For 10 crystals that contain bromine, minimum direct gap and formation energy were calculated with PBEsol in GPAW, and the table gives the results. Mean atomic masses come from the formulas, not from the calculations. Not all of these crystals are necessarily possible to make, which these calculations cannot show, and some exist only on paper.

```
crystal	structure	mean atomic mass (u)	minimum direct gap (eV)	formation energy (eV/atom)
NaBrF2	R-3m	35.2	3.0	-1.602
Na2BrF	P4/mmm	36.2	4.5	-1.989
SrHBr	P4/nmm	56.2	3.5	-1.519
Mg2SbBr	P-6m2	62.6	0.2	-0.692
Cs2Sn2BrCl5	Cmmm	76.0	0.4	-1.476
Cs2Sr2Br3Cl3	P-4m2	78.7	4.7	-2.235
CsLuBr2Cl2	R3m	89.8	4.4	-2.005
CsHgBr3	P6_3/mmc	114.6	1.7	-1.175
Cs3I2Br	P4/mmm	122.1	3.9	-1.778
Pb4IBr7	Cm	126.3	2.5	-0.989
```

Where the formation energy is higher, the minimum direct gap is mostly smaller. An exception is Pb4IBr7. Its formation energy, -0.989 eV/atom, is higher than that of Cs2Sn2BrCl5, -1.476 eV/atom, but its minimum direct gap, 2.5 eV, is larger than the 0.4 eV of Cs2Sn2BrCl5. Cs2Sr2Br3Cl3 has the largest minimum direct gap in the table, 4.7 eV. The smallest belongs to Mg2SbBr, with 0.2 eV.